**Computed minimum optical phonon frequency and Poisson's ratio for a set of crystals of space group P4/mmm**

Calculated values (PBE, VASP 6.6.1) of the minimum optical phonon frequency and Poisson's ratio for 14 crystals of space group P4/mmm follow.

| crystal | min. optical phonon at Γ (cm⁻¹) | Poisson's ratio |
|---|---|---|
| MnAl | 283 | 0.239 |
| PdPt | 140 | 0.374 |
| WSnO4 | 127 | 0.293 |
| Co2RhRu | 121 | 0.262 |
| TaCoRu2 | 119 | 0.299 |
| YInN2 | 111 | 0.231 |
| Y2ZnRh | 91 | 0.331 |
| GaCd2Ni3 | 83 | 0.344 |
| Y2ZnPt | 81 | 0.299 |
| Cd2SeS | 32 | 0.299 |
| Ag2BrCl | 28 | 0.408 |
| LiInSe | -39 | 0.288 |
| Pb2TeSe | -46 | 0.250 |
| ZnCdO2 | -120 | 0.344 |

The highest Poisson's ratio in the table belongs to Ag2BrCl (0.408), the lowest to YInN2 (0.231). In this table, minimum optical phonon frequency and Poisson's ratio show no clear relation.

The table reports imaginary phonon frequencies as negative values. If one occurs, the structure is not stable in the form considered.